## Substitution energy, distance to the site's neighbours and maximum gap near the Fermi level in point defects in crystals that contain tungsten, calculated values

This entry gives substitution energy, distance to the site's neighbours and maximum gap near the Fermi level for 6 point defects in crystals that contain tungsten. The values come from PBEsol calculations in VASP.

| crystal | crystal structure | defect | substitution energy (eV) | mean distance to neighbours (Å) | max. gap near the Fermi level (eV) |
|---|---|---|---|---|---|
| W2MoSe2S4 | – | Sb-doped, sheet, cell of 27 atoms | 2.156 | 2.774 | 1.54 |
| W3MoO12 | Pmm2 | Ta-doped, cell of 32 atoms | −0.591 | 1.936 | 0.64 |
| WMoO6 | Cmcm | Ta-doped, cell of 32 atoms | −0.549 | 1.937 | 0.52 |
| WO3 | P4/nmm | Mo-doped, −1% biaxial strain in the (001) plane, cell of 32 atoms | 0.814 | 1.851 | 0.44 |
| Ba2MgWO6 | Fm-3m | Cu-doped, cell of 40 atoms | 5.226 | 2.103 | 1.48 |
| HfWO5 | Pmma | Ta-doped, cell of 28 atoms | −1.085 | 1.967 | 0.73 |

The maximum gap near the Fermi level of Sb-doped W2MoSe2S4 is 1.54 eV, the largest here. The maximum gap near the Fermi level of Mo-doped WO3 is 0.44 eV, the smallest here. Maximum gap near the Fermi level and distance to the site's neighbours tend to rise together. Where the maximum gap near the Fermi level is larger, the distance to the site's neighbours is mostly larger. Compare Ta-doped W3MoO12 with Ta-doped WMoO6. Ta-doped W3MoO12 has the larger maximum gap near the Fermi level (0.64 eV against 0.52 eV), but its distance to the site's neighbours is smaller (1.936 Å against 1.937 Å). The defects are neutral. Their energies are for atoms exchanged with the pure elements.